Calculated effective hole mass, minimum direct gap and formation energy for crystals that contain chlorine

The effective hole mass, minimum direct gap and formation energy shown here for 13 crystals that contain chlorine come from LDA calculations run in SIESTA 5.4.2.

<table>
<tr><th>crystal</th><th>hole mass (mₑ)</th><th>minimum direct gap (eV)</th><th>formation energy (eV/atom)</th></tr>
<tr><td>Hf2BrN2Cl (R3m)</td><td>0.963</td><td>2.368</td><td>−2.351</td></tr>
<tr><td>TiSnCl6 (Fm-3m)</td><td>0.327</td><td>1.527</td><td>−1.508</td></tr>
<tr><td>Ag2ICl (P3m1)</td><td>0.472</td><td>0.835</td><td>−0.430</td></tr>
<tr><td>Ti2BrN2Cl (R3m)</td><td>0.797</td><td>1.132</td><td>−2.027</td></tr>
<tr><td>LiYNCl (R3m)</td><td>1.562</td><td>3.405</td><td>−2.079</td></tr>
<tr><td>Cr2Ag6BrClO8 (P4mm)</td><td>0.998</td><td>1.276</td><td>−1.143</td></tr>
<tr><td>Cu5AuCl6 (P3m1)</td><td>1.170</td><td>0.370</td><td>−0.432</td></tr>
<tr><td>Na6Cr2BrClO8 (P4mm)</td><td>4.629</td><td>2.791</td><td>−2.186</td></tr>
<tr><td>Sr3Ga2Cl2O5 (I4/mmm)</td><td>1.469</td><td>2.721</td><td>−2.847</td></tr>
<tr><td>Cu5AgCl6 (P3m1)</td><td>1.153</td><td>0.685</td><td>−0.526</td></tr>
<tr><td>Cs2Pb2Br3Cl3 (Cm)</td><td>0.428</td><td>1.927</td><td>−1.718</td></tr>
<tr><td>Mg2BrCl3 (P3m1)</td><td>0.814</td><td>4.601</td><td>−2.136</td></tr>
<tr><td>CaLi6Cl8 (Fm-3m)</td><td>1.064</td><td>6.175</td><td>−2.252</td></tr>
</table>

Crystals with a higher formation energy mostly have a smaller minimum direct gap. Against the tendency, LiYNCl has a higher formation energy than Hf2BrN2Cl (−2.079 eV/atom against −2.351 eV/atom) and still a minimum direct gap that is larger, 3.405 eV against 2.368 eV. A mean minimum direct gap of 0.932 eV is found for the 3 crystals that contain silver, against 2.702 eV for the others. The largest minimum direct gap in the table belongs to CaLi6Cl8 (6.175 eV), the smallest to Cu5AuCl6 (0.370 eV).

Some of these crystals exist only on paper, and calculations like these cannot show whether all of them can be made.